We calculated the Debye temperature and minimum direct gap of 9 crystals that contain yttrium with LDA. The calculations were run in VASP, and the results are collected in the table below.

| crystal | structure | elastic Debye temperature (K) | minimum direct gap (eV) |
|---|---|---|---|
| YInAg2Se4 | I-4 | 128 | 0.98 |
| RbYTe2 | R-3m | 198 | 1.90 |
| La2YAlO6 | R-3 | 389 | 4.32 |
| YScIn2N4 | P2/m | 550 | 2.15 |
| YAlIn2N4 | P2/m | 566 | 0.97 |
| YTaSi2O8 | I-4m2 | 634 | 3.69 |
| YAlGa2N4 | P2/m | 636 | 1.44 |
| Y2Al3GaN6 | P3m1 | 692 | 1.13 |
| YScAlN3 | P3m1 | 752 | 1.31 |

The Debye temperature ranges from 128 K for YInAg2Se4 to 752 K for YScAlN3. Sorting the table by the Debye temperature leaves the minimum direct gap without any clear pattern.